# Ionisation energy and minimum direct gap of films that contain phosphorus

Using r2SCAN as implemented in the unnamed plane-wave code, the ionisation energy and minimum direct gap of 14 films that contain phosphorus were calculated. The results are shown below. Before these calculations, the structures were relaxed with PBE.

```
crystal,crystal structure,film,ionisation energy (eV),minimum direct gap (eV)
Cs4PBr(11-20),R-3m,12.5 Å,1.777,0.257
BaCaGa4P4(11-20),P-3m1,7.9 Å,3.383,0.753
In2SbP(11-20),P3m1,13.3 Å,4.879,0.735
AlGaPN(11-20),R3m,3.5 Å,4.972,1.100
In2AsP(11-20),R3m,10.7 Å,5.252,1.108
In5AsP4(100),Imm2,6.4 Å,5.369,1.127
Al3InSb2P2(010),Cm,10.6 Å,5.385,1.258
GaIn4P5(11-20),R3m,6.2 Å,5.478,1.117
In4P3N(11-20),R3m,8.1 Å,5.500,1.080
Ga5AsP4(11-20),R3m,5.9 Å,5.564,0.864
Al5P3N2(11-20),R3m,7.2 Å,5.660,2.045
Al2AsP(010),Cm,7.9 Å,5.840,1.820
Ga3InP4(11-20),P3m1,4.0 Å,5.960,2.294
Li3PSe2S2(100),P-42_1m,6.2 Å,6.179,2.860
```

Crystals with a larger minimum direct gap mostly also have a higher ionisation energy. For In5AsP4(100) (minimum direct gap 1.127 eV, ionisation energy 5.369 eV) and Ga5AsP4(11-20) (minimum direct gap 0.864 eV, ionisation energy 5.564 eV), the tendency fails: the larger minimum direct gap belongs to In5AsP4(100), yet its ionisation energy is lower. The tendency is broken again by In2AsP(11-20) and In4P3N(11-20). With 1.108 eV, the minimum direct gap of In2AsP(11-20) is larger than the 1.080 eV of In4P3N(11-20), whereas its ionisation energy is lower, at 5.252 eV compared with 5.500 eV.